### Minimum direct gap, density and volume per atom of crystals that contain strontium

For 10 crystals that contain strontium I calculated the minimum direct gap, density and volume per atom with SCAN, using GPAW, and collected the results below.

```
crystal,minimum direct gap (eV),density (g/cm³),volume per atom (Å³)
SrHfO3 (R3m),4.666,7.499,13.9
SrZrO3 (R3m),4.396,5.314,14.2
SrZrO3 (cubic perovskite),4.275,5.334,14.1
SrS (rock salt),3.414,3.613,27.5
Sr2HfPbO6 (I4/m),3.028,7.754,14.1
Sr2SeS (P4/mmm),2.783,4.079,29.1
SrTiO3 (cubic perovskite),2.683,5.099,12.0
NaSrSb (half-Heusler),2.047,3.492,36.8
NaSrAs (half-Heusler),1.922,3.311,31.0
SrLiAs (P-6m2),1.320,3.892,24.1
```

On the whole, volume per atom goes down as density goes up: where the density is higher, the volume per atom tends to be smaller. Compare Sr2HfPbO6 and SrTiO3: Sr2HfPbO6 has a density of 7.754 g/cm³ and SrTiO3 one of 5.099 g/cm³, so Sr2HfPbO6 has the higher density. Its volume per atom is larger, though: 14.1 Å³ for Sr2HfPbO6, 12.0 Å³ for SrTiO3. The atoms of Sr2HfPbO6 are heavier on average than those of SrTiO3 (66 u against 37 u). That alone makes Sr2HfPbO6 the denser crystal, even though its volume per atom is larger, because density is mean atomic mass over volume per atom. Averaged over the 5 crystals that contain oxygen, the volume per atom is 13.7 Å³. For the rest it is 29.7 Å³. Of all the crystals here, SrTiO3 has the smallest volume per atom, 12.0 Å³, and NaSrSb the largest, 36.8 Å³.